This page collects density of states near the Fermi level, substitution energy, distance to the site's neighbours and change in volume per atom for 10 tungsten-doped crystals. All values come from PBEsol calculations in VASP 6.6.1.

| crystal | crystal structure | defect | DOS within 0.4 eV of the Fermi level (states/eV per atom) | substitution energy (eV) | mean distance to neighbours (Å) | change in volume (%) |
|---|---|---|---|---|---|---|
| Ta3Nb | Fm-3m | W-doped, cell of 32 atoms | 1.254 | -0.1 | 2.7978 | -0.4 |
| MoC | WC type | W-doped, cell of 36 atoms | 0.219 | 0.0 | 2.1808 | 0.1 |
| TiMoN2 | P-6 | W-doped, cell of 36 atoms | 0.287 | 0.1 | 2.1012 | 0.1 |
| Nb3B2 | P4/mbm | W-doped, cell of 30 atoms | 0.302 | 0.5 | 2.4260 | -0.6 |
| Nb3Ir | Pm-3n | W-doped, cell of 32 atoms | 0.766 | 0.5 | 2.9526 | -0.4 |
| TiAl4Mo | C2/m | W-doped, cell of 24 atoms | 0.485 | 0.6 | 2.8021 | 0.0 |
| TiAl4Ag2Mo | P4/mmm | W-doped, cell of 32 atoms | 0.653 | 0.8 | 2.6724 | 0.2 |
| TiH2 | fluorite | W-doped, cell of 48 atoms | 0.443 | 2.0 | 1.8733 | -0.1 |
| HfTi2CN2 | P3m1 | W-doped, cell of 24 atoms | 0.362 | 2.5 | 2.1861 | -1.4 |
| Zr3HfC3N | R3m | W-doped, cell of 32 atoms | 0.233 | 3.0 | 2.2338 | -1.0 |

In most cases, a higher density of states near the Fermi level goes together with a larger distance to the site's neighbours. Compare W-doped TiH2 with W-doped Zr3HfC3N: W-doped TiH2 has the higher density of states near the Fermi level, 0.443 states/eV per atom against 0.233 states/eV per atom, while its distance to the site's neighbours of 1.8733 Å is smaller than the 2.2338 Å of W-doped Zr3HfC3N. The defect energies assume neutral defects and atoms exchanged with the pure elements.